The table below lists the density of states near the Fermi level and defect formation energy of 13 point defects in crystals that contain phosphorus, calculated with PBEsol in GPAW.

```
crystal     crystal structure                                                                      defect  DOS within 0.4 eV of the Fermi level (states/eV per atom)  defect formation energy (eV)
ZrCuSiP                P4/nmm                                            H interstitial, cell of 33 atoms                                                      0.203                         0.763
WP                    WC type                                                 P vacancy, cell of 35 atoms                                                      0.462                         2.897
GeP3                     R-3m                                          Ge-on-P antisite, cell of 32 atoms                                                      0.224                         0.268
Ta2AsP                   Imm2                                          P-on-As antisite, cell of 36 atoms                                                      0.192                        -0.825
AlB3Sb2P2                Cmm2                                                Al vacancy, cell of 31 atoms                                                      0.167                         0.401
ZrP2                     Pnma                                           Zr interstitial, cell of 25 atoms                                                      0.355                         8.115
Be2Si2As3P                 Pm                           Be-on-As antisite (site 1 of 3), cell of 32 atoms                                                      0.137                         3.471
Cr2WP3                  P-6m2                                          P-on-Cr antisite, cell of 24 atoms                                                      0.524                         3.477
TlSbPBr                   R3m                                         Tl-on-Sb antisite, cell of 28 atoms                                                      0.178                         0.176
AlB4P2N3                   Cm                                   N vacancy (site 2 of 3), cell of 29 atoms                                                      0.134                         4.067
TaP4                     C2/c                          P vacancy (next to 2 P and 2 Ta), cell of 29 atoms                                                      0.396                         2.612
MoP                 NiAs type  Mo-on-P antisite, +1% biaxial strain in the (0001) plane, cell of 36 atoms                                                      0.468                         6.426
TaWMoP3                  P3m1                                          Ta-on-W antisite, cell of 24 atoms                                                      0.399                        -1.037
```

- Of all entries, the Zr interstitial in ZrP2 has the highest defect formation energy (8.115 eV) and the Ta-on-W antisite in TaWMoP3 the lowest (-1.037 eV).
- No clear connection between defect formation energy and density of states near the Fermi level appears in these data.
- Averaged over the 3 crystals that contain tantalum, the defect formation energy is 0.250 eV, compared with 3.006 eV for the rest.
- For the Be-on-As antisite in Be2Si2As3P and the P-on-Cr antisite in Cr2WP3, the defect formation energy is nearly identical (3.471 eV, 3.477 eV), while the density of states near the Fermi level is 0.137 states/eV per atom and 0.524 states/eV per atom respectively.

Only neutral defects are considered. The energies take the pure elements as the source and sink of exchanged atoms.